The table below gives the ionisation energy and minimum direct gap for 10 films that contain selenium. All values were obtained from r2SCAN calculations carried out in VASP. All calculations were performed on structures that had previously been relaxed with PBEsol.

```
crystal,crystal structure,film,ionisation energy (eV),minimum direct gap (eV)
CaSe(001),rock salt,5.9 Å,5.13,2.88
Zn3CdHgSe5(100),Imm2,4.1 Å,5.66,2.06
SnPbSeS(11-20),P3m1,4.1 Å,5.04,1.98
Sc2TeSeO(11-20),R3m,5.5 Å,5.27,1.76
TlBiTeSe(11-20),R3m,8.7 Å,4.73,1.33
Ge3TeSeS(010),Cm,4.0 Å,5.07,1.29
ZnHgSe2(100),–,"11 Å, Se at the surface",5.71,1.22
TeSe5(100),C2,10.5 Å,5.93,1.13
Zn3Hg3Te2Se4(100),–,"11 Å, Te at the surface",5.03,0.79
TeSe2(10-11),–,"10 Å, Se at the surface",5.15,0.34
```

No systematic correlation between the minimum direct gap and the ionisation energy is apparent in these data. Among the crystals considered, CaSe(001) has the largest minimum direct gap (2.88 eV), whereas TeSe2(10-11) has the smallest minimum direct gap (0.34 eV). A mean minimum direct gap of 1.11 eV is found for the 6 crystals that contain tellurium, and one of 2.04 eV for all others.